## Results for crystals of space group P4/mmm that contain oxygen, density and mean nearest-neighbour distance

Below, the density and mean nearest-neighbour distance of 16 crystals of space group P4/mmm that contain oxygen are shown. These values were obtained from PET-OMAD-S calculations in UPET 0.3.1. Unlike the other columns, the mean atomic mass is taken from the formula. No calculation is needed for it.

```
crystal,density (g/cm³),mean nearest-neighbour distance (Å),mean atomic mass (u)
LiMg14SbO16,3.823,2.065,23
Ca2Ni2O5,4.671,1.993,31
KYTi2O6,4.661,2.071,32
ScAlIn2O6,5.794,2.028,40
Sr2TiRuO6,5.913,2.092,42
SrAl2PbO6,6.871,2.039,44
HfAl2SnO6,7.443,1.976,45
BaHfAl2O6,7.466,1.992,47
W3MoO12,6.338,1.900,52
TaO2F,6.357,1.956,58
BaSrO2,5.606,2.667,64
TiSnPb2O6,8.786,2.131,68
ZrSnPb2O6,8.635,2.210,72
BaHf2PbO6,9.393,2.231,80
HfSnPb2O6,9.790,2.207,81
TaSnPb2O6,9.908,2.176,81
```

Of all entries, the density of TaSnPb2O6 is highest (9.908 g/cm³). That of LiMg14SbO16 is lowest (3.823 g/cm³). In most cases, a higher mean atomic mass goes with a higher density. Exceptions may occur. BaSrO2 is an exception. Its mean atomic mass is higher than that of SrAl2PbO6 (64 u against 44 u). Yet its density, 5.606 g/cm³, is lower than that of SrAl2PbO6, 6.871 g/cm³. BaSrO2 is less dense than SrAl2PbO6, although its atoms are heavier. This is explained by the room they take up. The volume per atom is 19.0 Å³ for BaSrO2, against 10.7 Å³ for SrAl2PbO6. Since density is mean atomic mass divided by volume per atom, the larger volume accounts for the difference.